Calculated defect formation energy and maximum gap near the Fermi level for point defects in crystals that contain oxygen

This section reports calculated values of the defect formation energy and maximum gap near the Fermi level for 11 point defects in crystals that contain oxygen. All calculations were carried out in the unnamed code at the r2SCAN level.

```
crystal	crystal structure	defect	defect formation energy (eV)	max. gap near the Fermi level (eV)
KClO3	R3m	O vacancy, cell of 44 atoms	1.12	3.896
Zr2HfTiO8	C222	O vacancy (next to 1 Ti and 2 Zr), cell of 35 atoms	6.21	2.720
AlGaO3	Cm	O vacancy (next to 3 Al), cell of 29 atoms	7.08	2.351
Rb2IBrO6	R3m	I interstitial, cell of 31 atoms	2.13	1.548
YNbO4	P2/c	Cu interstitial, cell of 25 atoms	4.11	1.716
Ba2CaWO6	I4/m	Ba-on-Ca antisite, cell of 40 atoms	2.75	3.260
ZnSiO3	R-3	Zn-on-Si antisite, cell of 40 atoms	7.59	4.019
NaNO3	R-3c	N vacancy, cell of 29 atoms	2.95	1.793
Mg5Zn2O7	C2/m	O vacancy (next to 3 Mg and 3 Zn), cell of 55 atoms	5.71	2.864
WMoO6	Pc	W interstitial, cell of 33 atoms	-0.27	1.909
Ca2PtO4	Pbam	Pt-on-Ca antisite, cell of 28 atoms	6.69	1.049
```

The largest maximum gap near the Fermi level in the table belongs to the Zn-on-Si antisite in ZnSiO3 (4.019 eV), whereas the smallest maximum gap near the Fermi level is found for the Pt-on-Ca antisite in Ca2PtO4 (1.049 eV). For the crystals considered here, the maximum gap near the Fermi level and the defect formation energy vary largely independently of each other. The defect energies are given for neutral defects, with atoms exchanged with the pure elements.